# Computed density and volume per atom for crystals that contain barium

Using VASP 6.6.1 at the PBE level, I obtained the density and volume per atom of 11 crystals that contain barium, as listed below. The mean atomic mass is not a result of my calculations. It follows directly from the formula. The densities here are probably slightly too low, since PBE usually gives volumes slightly larger than measured.

```
crystal          density (g/cm³)  volume per atom (Å³)  mean atomic mass (u)
BaZn2H6 (Fm-3m)             3.92                 12.92                 30.46
BaAlH6 (P1)                 2.39                 14.81                 21.30
Ba3TaH9 (P-3m1)             4.74                 16.21                 46.31
BaTa3O2 (P-4m2)            10.57                 18.65                118.70
BaHf2O5 (F-43m)             5.50                 21.68                 71.79
BaGeP4 (F-43m)              4.17                 22.17                 55.64
BaAs (Cmcm)                 5.21                 33.79                106.13
BaTe (Cm)                   4.89                 45.02                132.47
Ba2Be (Pn-3m)               2.78                 56.45                 94.56
Ba4Er (I4/mmm)              4.17                 57.01                143.32
Ba4Er (Im-3m)               3.71                 64.07                143.32
```

The volume per atom is largest for Ba4Er (Im-3m), with 64.07 Å³, and smallest for BaZn2H6, with 12.92 Å³. In most cases, the crystal with the higher mean atomic mass also has the larger volume per atom. The tendency does not hold for BaTa3O2 and BaGeP4: although the mean atomic mass of BaTa3O2 (118.70 u) is higher than that of BaGeP4 (55.64 u), the volume per atom of BaTa3O2 (18.65 Å³) is smaller than that of BaGeP4 (22.17 Å³). Averaged over the 3 crystals that contain hydrogen, the volume per atom is 14.65 Å³. The remaining crystals average 39.85 Å³.